**Calculated values of Fermi velocity, net spin moment per atom and density of states near the Fermi level: crystals that contain aluminium**

The table lists the Fermi velocity, net spin moment per atom and density of states near the Fermi level of 7 crystals that contain aluminium, calculated with r2SCAN in VASP. The geometries come from an earlier relaxation with PBE.

```
crystal   structure  mean Fermi velocity (×10⁵ m/s)  net moment per atom (μB)  DOS within 0.2 eV of the Fermi level (states/eV per atom)
NbMn2Al     Heusler                           3.322                      1.06                                                        0.6
AlNi2Ag        P3m1                           3.331                      0.27                                                        0.6
AlCo           R-3m                           3.362                      0.59                                                        0.8
AlFeNi2      P4/mmm                           3.648                      0.97                                                        0.6
Al2Co     CdI2 type                           5.286                      0.28                                                        0.5
AlCoAg         P3m1                           5.652                      0.49                                                        0.4
MnAlInCu       P4mm                           5.801                      0.77                                                        0.4
```

Knowing the net spin moment per atom of a crystal in this set gives little indication of its density of states near the Fermi level. NbMn2Al has the largest net spin moment per atom in the table, at 1.06 μB, while AlNi2Ag has the smallest, at 0.27 μB. Among the 3 crystals that contain cobalt, the net spin moment per atom averages 0.45 μB. Among the remaining crystals it averages 0.77 μB.